The band gaps given here for 6 crystals of space group P3_221 were calculated, with LDA as the method and FLEUR MaX-R8.1 as the code. The relaxation of the structures was carried out with r2SCAN+D3(BJ), before the calculations reported here. The column with the mean atomic mass needs no calculation, since the formula fixes it.

| crystal | band gap (eV) | mean atomic mass (u) |
|---|---|---|
| Se | 0.8 | 79 |
| HgTe | 0.5 | 164 |
| HgSe | 0.7 | 140 |
| S | 1.8 | 32 |
| HgO | 1.1 | 108 |
| HgS | 1.3 | 116 |

In most cases, the crystal with the larger band gap has the lower mean atomic mass. Compare HgS and Se: HgS has a larger band gap, 1.3 eV against 0.8 eV, and still its mean atomic mass of 116 u is higher than the 79 u of Se. At the top of the range in band gap sits S with 1.8 eV, and at the bottom HgTe with 0.5 eV. The series HgO 1.1 eV, HgS 1.3 eV, HgSe 0.7 eV, HgTe 0.5 eV replaces one element by the next member of its group, and the band gap goes up and down along the way.